**Crystals of three elements and their formation energy, mean nearest-neighbour distance and density**

For 10 crystals of three elements, we compute the formation energy, mean nearest-neighbour distance and density with PBEsol, using GPAW 26.7.0, and collect the results in the table below. The mean atomic mass does not come from the calculations. It follows directly from the chemical formula.

```
crystal                mean atomic mass (u)  formation energy (eV/atom)  mean nearest-neighbour distance (Å)  density (g/cm³)
W4Si7Ge (Imm2)                        83.72                       -0.38                               2.5909             10.2
BaPtGe (P2_13)                       135.01                       -0.89                               2.6865              8.8
Ti3PtGe4 (Pm)                         78.65                       -0.53                               2.5956              8.2
ZnCuAs (half-Heusler)                 67.95                        0.02                               2.5185              6.9
GaAlSb2 (C222)                        85.06                        0.02                               2.8051              6.2
Mg2CdSn (F-43m)                       69.93                       -0.02                               3.0926              5.1
TiMnO3 (R3c)                          30.16                       -2.35                               1.9185              4.8
Si2Ge5Sn (P3m1)                       67.25                        0.06                               2.4440              4.8
Y3ScS4 (Pm-3m)                        54.99                       -2.11                               2.6955              4.7
AlB12C2 (R-3m)                        12.05                       -0.04                               1.6715              2.6
```

At 10.2 g/cm³, the density of W4Si7Ge is the highest density in the table. The lowest density belongs to AlB12C2, with 2.6 g/cm³. Most crystals follow one pattern here: the higher the mean atomic mass, the higher the density. Compared with Ti3PtGe4, GaAlSb2 goes against the trend. It has a higher mean atomic mass, 85.06 u instead of 78.65 u, and still its density of 6.2 g/cm³ is lower than the 8.2 g/cm³ of Ti3PtGe4. Although its atoms are heavier, GaAlSb2 is less dense than Ti3PtGe4 because each atom occupies more space (22.79 Å³ compared with 15.86 Å³). Density equals mean atomic mass over volume per atom, so this difference decides the result.